### A computational survey of elastic constant C33, elastic constant C12 and effective electron mass in crystals that contain aluminium

For 6 crystals that contain aluminium, the table lists the elastic constant C33, elastic constant C12 and effective electron mass as computed with HSE06. I ran all calculations in the unnamed plane-wave code.

```
crystal     structure  C33 (GPa)  C12 (GPa)  electron mass (mₑ)
Zn2AlAuTe4      I-42m       70.3       40.4                 0.1
Al4GaN5          R-3m      689.9      126.4                 0.4
Al2GaSbAs2       P3m1      136.5       38.0                 0.1
NaZn2AlTe4      I-42m       48.2       30.4                 0.2
Zn2AlAgTe4      I-42m       64.6       36.7                 0.1
YAlCO          P6_3mc      285.9       81.1                 0.5
```

As a rule, though not without exceptions, the crystals with a higher elastic constant C33 are also those whose elastic constant C12 is higher. Compare Al2GaSbAs2 and Zn2AlAuTe4. The elastic constant C33 of Al2GaSbAs2 is higher (136.5 GPa against 70.3 GPa), but its elastic constant C12 is lower (38.0 GPa against 40.4 GPa), contrary to the tendency. I find a mean elastic constant C12 of 35.8 GPa for the 3 crystals that contain tellurium, and of 81.8 GPa for all others.